Results for crystals of four elements: density of states near the Fermi level, net spin moment per atom, degree of spin polarisation near the Fermi level and formation energy

The table below gives the density of states near the Fermi level, net spin moment per atom, degree of spin polarisation near the Fermi level and formation energy of 9 crystals of four elements, all calculated with PBE in GPAW 26.7.0.

```
crystal,structure,DOS within 0.2 eV of the Fermi level (states/eV per atom),net moment per atom (μB),degree of spin polarisation (%),formation energy (eV/atom)
MnCoPdPt,Pmmm,1.1,1.497,32.51,-0.128
FeMoBiP,Pm,0.8,0.301,7.13,0.039
Ba2CrNiO6,P4/mmm,0.6,0.142,15.95,-1.877
Ti3Pb3S2O2,C2,0.6,0.109,0.56,-0.976
CaHfRu2O6,R32,0.5,0.199,65.85,-1.827
KFeSeS,Cc,0.5,0.666,48.00,-0.709
MnNiTeSe,P3m1,0.5,0.797,37.39,-0.190
BaSrRu2O6,P4/mmm,0.5,0.377,2.59,-1.738
Sc2AlRuO6,I4/m,0.4,0.100,95.27,-2.340
```

FeMoBiP has the highest formation energy in the table, at 0.039 eV/atom, and Sc2AlRuO6 the lowest, at −2.340 eV/atom. On the whole, crystals with a larger net spin moment per atom also have a higher formation energy, though not without exceptions. There are exceptions, such as CaHfRu2O6 compared with Ti3Pb3S2O2. The net spin moment per atom is larger for CaHfRu2O6, at 0.199 μB rather than 0.109 μB, and yet the formation energy is lower, at −1.827 eV/atom rather than −0.976 eV/atom. KFeSeS is another exception: its net spin moment per atom is larger than that of FeMoBiP (0.666 μB against 0.301 μB), yet its formation energy is lower (−0.709 eV/atom against 0.039 eV/atom).